For 6 crystals of three elements we calculated the Drude plasma energy, density and phonon-limited resistivity at 300 K with PBEsol in the unnamed plane-wave code, and the table collects the results.

\begin{tabular}{lrrrr}
\hline
crystal & structure & Drude plasma energy (eV) & density (g/cm³) & resistivity from phonons at 300 K (μΩ cm) \\
\hline
Hf2BC & R-3m & 5.66 & 12.2 & 9.6 \\
Zr2HfN3 & I4/mmm & 8.02 & 9.6 & 13.2 \\
TiWN & Pmn2\_1 & 4.66 & 11.5 & 21.6 \\
TiGa2Ag & P-6m2 & 3.92 & 7.7 & 29.6 \\
LiTiS2 & P-3m1 & 3.90 & 3.2 & 77.2 \\
SrCdGe & P-6m2 & 3.07 & 5.6 & 83.8 \\
\hline
\end{tabular}

Of all the crystals here, Hf2BC has the highest density, at 12.2 g/cm³, and LiTiS2 has the lowest, at 3.2 g/cm³. As a rough pattern, crystals with a higher phonon-limited resistivity at 300 K tend to have a lower density, though not every pair follows it. One pair that breaks the pattern is TiWN and Zr2HfN3. The phonon-limited resistivity at 300 K of TiWN is 21.6 μΩ cm and that of Zr2HfN3 is 13.2 μΩ cm, yet the density of TiWN, 11.5 g/cm³, is higher than the 9.6 g/cm³ of Zr2HfN3.